All of the numbers in the following table come from calculations with MACE-MPA-0, run in MACE. They give the lattice parameter c, density and formation energy of 8 crystals of space group P-62m that contain boron.

| crystal | c (Å) | density (g/cm³) | formation energy (eV/atom) |
|---|---|---|---|
| Ti6Si2B | 3.3533 | 4.468 | -0.664 |
| Ti3Ni3Si2B | 2.7961 | 5.793 | -0.464 |
| VFeB | 2.9427 | 7.053 | -0.558 |
| Ni6Si2B | 2.8165 | 7.525 | -0.487 |
| NbFeB | 3.2281 | 8.072 | -0.564 |
| Ni6Pb2B | 3.1449 | 10.511 | 0.057 |
| HfFeB | 3.2990 | 11.537 | -0.617 |
| TaFeB | 3.2025 | 12.494 | -0.613 |

- If we sort the table by lattice parameter c, Ti6Si2B comes out on top with 3.3533 Å, and Ti3Ni3Si2B sits at the bottom with 2.7961 Å.
- As a rule of thumb for this table, a larger lattice parameter c mostly comes with a lower formation energy, even if not every pair of crystals follows it.
- An exception can be found in Ni6Pb2B and Ni6Si2B. With 3.1449 Å, Ni6Pb2B has a larger lattice parameter c than Ni6Si2B with 2.8165 Å, yet its formation energy (0.057 eV/atom) is higher than the formation energy of Ni6Si2B (-0.487 eV/atom).
- The mean lattice parameter c is 2.9192 Å for the 3 crystals that contain nickel and 3.2051 Å for the crystals that remain.
- The series VFeB 2.9427 Å, NbFeB 3.2281 Å, TaFeB 3.2025 Å, in which a single element moves down its group, shows a lattice parameter c that changes without a consistent direction.